Crystals of space group C2/m and their effective hole mass and minimum direct gap

For 16 crystals of space group C2/m, we calculated the effective hole mass and minimum direct gap with LDA, running CP2K. Here is what came out. For the geometry, we relied on structures relaxed earlier with PBE.

| crystal | hole mass (mₑ) | minimum direct gap (eV) |
|---|---|---|
| Sc2Si2O7 | 3.162 | 4.4 |
| MgSiO3 | 2.720 | 4.6 |
| MgTiO3 | 2.606 | 2.8 |
| V2Zn2O7 | 1.806 | 2.4 |
| Ti3Bi4O12 | 1.651 | 2.2 |
| Zn2As2O7 | 1.613 | 2.0 |
| TiSi3O8 | 1.534 | 1.6 |
| InCu7O4 | 1.433 | 0.7 |
| Si3SnO8 | 1.428 | 2.8 |
| Zn2P2O7 | 1.399 | 3.9 |
| Sc5InN6 | 0.566 | 0.9 |
| Sc4AlGaN6 | 0.547 | 0.9 |
| Na2AgBi3S6 | 0.453 | 1.2 |
| BiSbTe2S | 0.394 | 0.3 |
| Sc7InN8 | 0.367 | 0.3 |
| Si4Ge | 0.191 | 0.9 |

The effective hole mass ranges from 0.191 mₑ for Si4Ge up to 3.162 mₑ for Sc2Si2O7. Where the minimum direct gap is larger, the effective hole mass is usually larger too.

A case that breaks the pattern is Zn2P2O7 next to Ti3Bi4O12. Its minimum direct gap is larger, 3.9 eV compared with 2.2 eV, and still its effective hole mass is smaller, 1.399 mₑ compared with 1.651 mₑ. A further exception is Na2AgBi3S6 compared with InCu7O4. Although the minimum direct gap of Na2AgBi3S6 is larger (1.2 eV versus 0.7 eV), its effective hole mass is smaller (0.453 mₑ versus 1.433 mₑ). Averaged over the 10 crystals that contain oxygen, the effective hole mass is 1.935 mₑ. The other crystals average 0.420 mₑ.